The shortest interatomic distances of 17 crystals of two elements were calculated with PBEsol, using the unnamed code, and are collected in the table. The mean atomic mass needs no calculation beyond the formula itself.

| crystal | structure | shortest distance (Å) | mean atomic mass (u) |
|---|---|---|---|
| Ta2O5 | C2 | 1.897 | 63 |
| AgI | wurtzite | 2.792 | 117 |
| GaNi | CsCl type | 2.488 | 64 |
| AlIr | CsCl type | 2.589 | 110 |
| TlCl | CsCl type | 3.264 | 120 |
| HgO | zinc blende | 2.250 | 108 |
| PbF2 | anatase | 2.431 | 82 |
| TiOs | CsCl type | 2.651 | 119 |
| RhGe | P2_13 | 2.457 | 88 |
| CaC2 | C2/c | 1.258 | 21 |
| Mn4N | Pm-3m | 1.843 | 47 |
| CaF2 | fluorite | 2.347 | 26 |
| InPt3 | Cu3Au type | 2.824 | 175 |
| ScGe | Cmcm | 2.591 | 59 |
| RhB | NiAs type | 2.042 | 57 |
| TaGe2 | fluorite | 2.680 | 109 |
| Ca3Pb | Cu3Au type | 3.530 | 82 |

Of all the entries, Ca3Pb has the largest shortest interatomic distance, at 3.530 Å. The smallest is that of CaC2, at 1.258 Å. Where the shortest interatomic distance is larger, the mean atomic mass is mostly higher too. The tendency does not hold for ScGe and HgO. Although ScGe has the larger shortest interatomic distance of the two (2.591 Å, 2.250 Å), its mean atomic mass of 59 u is lower than the 108 u of HgO. Likewise, Ca3Pb and TiOs do not follow the pattern. Ca3Pb has the larger shortest interatomic distance, 3.530 Å against 2.651 Å. Its mean atomic mass, however, is lower than the one obtained for TiOs: 82 u compared with 119 u.